Minimum direct gap, electron affinity, ionisation energy and mean nearest-neighbour distance of selected films with (110) faces

Below are 11 films with (110) faces with their minimum direct gap, electron affinity, ionisation energy and mean nearest-neighbour distance. The values come from LDA calculations in the unnamed code.

| crystal | crystal structure | film | minimum direct gap (eV) | electron affinity (eV) | ionisation energy (eV) | mean nearest-neighbour distance (Å) |
|---|---|---|---|---|---|---|
| PbTe(110) | rock salt | 9.0 Å | 0.9 | 4.15 | 4.9 | 3.011 |
| InSb(110) | – | 14 Å, Sb at the surface | 0.5 | 4.18 | 4.7 | 2.783 |
| In3Sb2As(110) | – | 14 Å, As at the surface | 0.4 | 4.39 | 4.8 | 2.710 |
| GaSb(110) | – | 9 Å, Sb at the surface | 1.0 | 4.24 | 4.7 | 2.608 |
| AlAgTe2(110) | I-42d | 6.6 Å | 0.6 | 4.99 | 5.6 | 2.593 |
| Ga2SbAs(110) | – | 9 Å, As at the surface | 0.7 | 4.34 | 4.9 | 2.495 |
| CaF2(110) | fluorite | 3.8 Å | 6.2 | 1.42 | 7.6 | 2.176 |
| SiS2(110) | I-42d | 13.3 Å | 2.3 | 4.59 | 6.8 | 2.089 |
| AlN(110) | zinc blende | 18.5 Å | 2.9 | 3.09 | 5.9 | 1.856 |
| TiO2(110) | C2/m | 10.6 Å | 2.9 | 4.80 | 7.6 | 1.811 |
| BN(110) | zinc blende | 7.6 Å | 3.0 | 4.48 | 6.8 | 1.499 |

On the whole, the minimum direct gap is larger where the ionisation energy is higher. The tendency does not hold for AlAgTe2(110) and GaSb(110). Although AlAgTe2(110) has the higher ionisation energy of the two (5.6 eV, 4.7 eV), its minimum direct gap of 0.6 eV is smaller than the 1.0 eV of GaSb(110).